For 10 crystals that contain palladium, the density, volume per atom and formation energy come from calculations with SevenNet-0 in SevenNet. The table collects them. The formula alone gives the mean atomic mass. No calculation was needed for it.

```
crystal     structure  density (g/cm³)  volume per atom (Å³)  mean atomic mass (u)  formation energy (eV/atom)
BePdF6            R-3              4.3                 11.04                  28.7                     -1.8359
Co6PdIr3           Pm             13.7                 12.57                 103.7                      0.0858
LiAgPdO2         Imm2              6.6                 12.76                  50.6                     -0.7217
CoPd2PtSi4         Pm              8.3                 14.45                  72.4                     -0.6011
TiPd2          I4/mmm              9.3                 15.58                  86.9                     -0.6540
Ta6PdPt        P4/mmm             16.4                 17.54                 173.4                     -0.1957
LaPd2Si2       I4/mmm              7.3                 18.49                  81.6                     -0.9537
SrPd2As2       I4/mmm              7.3                 20.48                  90.1                     -0.7860
BaPd2As2       I4/mmm              7.6                 21.79                 100.0                     -0.7912
PdSb2            Pa-3              8.2                 23.68                 116.6                     -0.3495
```

Co6PdIr3 has the highest formation energy in the table, 0.0858 eV/atom. BePdF6 has the lowest, -1.8359 eV/atom. As a tendency, the formation energy is higher in crystals whose density is higher. Compare TiPd2 with PdSb2. The density is 9.3 g/cm³ for TiPd2 and 8.2 g/cm³ for PdSb2. The formation energy is -0.6540 eV/atom for TiPd2 and -0.3495 eV/atom for PdSb2, so it is lower for the crystal with the higher density.